# Table of lattice parameter a, band gap and density for crystals of space group Pmm2 that contain sulfur

We calculated the lattice parameter a, band gap and density of 15 crystals of space group Pmm2 that contain sulfur. The method was PBEsol, and the program was Quantum ESPRESSO. The results are in the table. No calculation was needed for the mean atomic mass. The formula fixed it.

| crystal | mean atomic mass (u) | a (Å) | band gap (eV) | density (g/cm³) |
|---|---|---|---|---|
| CdHgSeS | 106 | 4.23 | 0.0 | 6.6 |
| HfPbSO2 | 90 | 4.09 | 1.3 | 8.7 |
| Hg2Pb2Te2SeS | 148 | 4.87 | 0.0 | 6.9 |
| Pb4Te2SeS | 149 | 4.38 | 0.2 | 8.2 |
| K2Ga2TeSO2 | 51 | 3.30 | 0.0 | 3.7 |
| LiBTeS | 44 | 3.12 | 0.0 | 4.0 |
| TiPbSO2 | 64 | 3.72 | 0.6 | 6.6 |
| CdCuSeS | 72 | 3.91 | 0.0 | 5.4 |
| MgCdSeS | 62 | 4.17 | 1.6 | 4.1 |
| YCuSO | 50 | 3.82 | 0.0 | 5.0 |
| Ti2AlTlS6 | 52 | 4.69 | 0.8 | 3.6 |
| Zr2HfTiS8 | 55 | 4.61 | 0.0 | 4.9 |
| KGaSO | 39 | 3.29 | 0.0 | 3.2 |
| Zn4TeSeS2 | 67 | 3.98 | 1.1 | 5.0 |
| ScTi2TlS6 | 54 | 3.81 | 0.2 | 4.2 |

We saw a tendency in the table. Where the density was higher, the mean atomic mass was mostly higher too. The tendency failed for YCuSO and MgCdSeS. YCuSO had a higher density (5.0 g/cm³ against 4.1 g/cm³). But its mean atomic mass of 50 u was lower than the 62 u of MgCdSeS. Why was MgCdSeS less dense than YCuSO despite its heavier atoms? Its atoms took up more room, 25.326 Å³ against 16.562 Å³. Density is mean atomic mass divided by volume per atom, so the volume settled it. Another case went against the trend. We compared HfPbSO2 with Hg2Pb2Te2SeS. The density was higher for HfPbSO2 (8.7 g/cm³ against 6.9 g/cm³). The mean atomic mass of HfPbSO2 was lower than that of Hg2Pb2Te2SeS, though (90 u against 148 u). The atoms of Hg2Pb2Te2SeS were heavier, yet Hg2Pb2Te2SeS was the less dense crystal. Its atoms took up more room: 35.470 Å³ per atom against 17.165 Å³ for HfPbSO2. Density is mean atomic mass over volume per atom. The extra room more than made up for the mass.